Computed band gap, elastic constant C33 and volume per atom for a set of crystals of four elements

Table 1 gives calculated values of band gap, elastic constant C33 and volume per atom for 9 crystals of four elements. The calculations used PBE+D4 and were run in CP2K.

```
crystal,structure,band gap (eV),C33 (GPa),volume per atom (Å³)
Li2CdSiSe4,I-4,2.40,51.2,23.91
AlGa2As2P,I-4m2,1.29,112.8,21.98
Zn3HgSe2S2,P3m1,0.73,116.8,22.80
Al4TeSe2S,P3m1,0.64,41.3,25.08
AlBBiAs,P3m1,0.28,182.6,21.86
In4TeSe2S,P3m1,0.23,40.9,30.22
AlIn2Sb2P,P3m1,0.00,99.8,29.86
InBPN,P3m1,0.00,369.6,13.83
In4SbAsP2,P-4m2,0.00,76.7,28.76
```

Where the elastic constant C33 is higher, the volume per atom is usually smaller. The trend does not hold for AlIn2Sb2P relative to Li2CdSiSe4. The elastic constant C33 is higher for AlIn2Sb2P (99.8 GPa) than for Li2CdSiSe4 (51.2 GPa). The volume per atom of AlIn2Sb2P (29.86 Å³) is nonetheless larger than that of Li2CdSiSe4 (23.91 Å³). A mean elastic constant C33 of 62.5 GPa is found for the 4 crystals that contain selenium. The other crystals give a mean of 168.3 GPa. Band gaps calculated with PBE+D4 are usually smaller than measured ones.